# Calculated lattice parameter a and lattice parameter b for a set of crystals of space group Pmmm that contain silver

Calculations with EAM in LAMMPS provided the lattice parameter a and lattice parameter b of the 12 crystals of space group Pmmm that contain silver collected in the following table.

```
crystal,a (Å),b (Å)
NiCu7Ag2Pt2,3.6199,3.80
AgAu7,2.8753,5.77
Al3Ag,2.8537,4.08
NiAg2Pd,2.7780,3.92
Fe2CoAg,2.6855,3.62
CoAg3,2.8176,3.91
Ag3Pt,2.7921,3.98
AgPt,2.7794,3.88
Al5Ag,2.8581,4.07
NiAgW2,2.7447,4.12
Fe2Co3Ag3,3.8474,3.79
NiCuAgPt,2.7673,4.37
```

The largest lattice parameter a in the table belongs to Fe2Co3Ag3, with 3.8474 Å. The smallest lattice parameter a is that of Fe2CoAg, with 2.6855 Å. The lattice parameter b does not follow the lattice parameter a in any recognizable way across the crystals listed. The crystals AgAu7 and Al3Ag are almost equal in lattice parameter a (2.8753 Å and 2.8537 Å) but distinctly different in lattice parameter b (5.77 Å and 4.08 Å).